The following table reports calculated minimum optical phonon frequencies for 10 crystals that contain oxygen. The calculations were made with MACE-MPA-0, and MACE was used throughout. The mean atomic mass is not a result of the calculations. It follows directly from the chemical formula.

```
crystal	structure	min. optical phonon at Γ (cm⁻¹)	mean atomic mass (u)
KNbSO2	P4mm	84	39.21
LaY2AlO6	P3m1	-205	43.97
Ca2Zr2Ni3O8	I4/mmm	-159	37.78
ZrTiPb2O6	Fm-3m	-139	64.95
AlInCu2O5	P6_3/mmc	29	38.77
TiNb3O8	C2/m	-153	37.88
AlGaO3	cubic perovskite	-192	28.94
MgCuO2	Pmn2_1	79	29.96
CdGeO3	R-3c	36	46.61
BaCaHf2O6	Imm2	-58	63.04
```

The mean atomic mass and the minimum optical phonon frequency do not appear to be related in any systematic way here. At the upper end of the range in minimum optical phonon frequency stands KNbSO2, with 84 cm⁻¹. At the lower end stands LaY2AlO6, with −205 cm⁻¹. In the table of phonon frequencies, a negative entry denotes an imaginary frequency. Such a value indicates that the structure is not stable in the form given. Some of these crystals exist only on paper, and calculations of this type do not indicate whether all of them can be produced.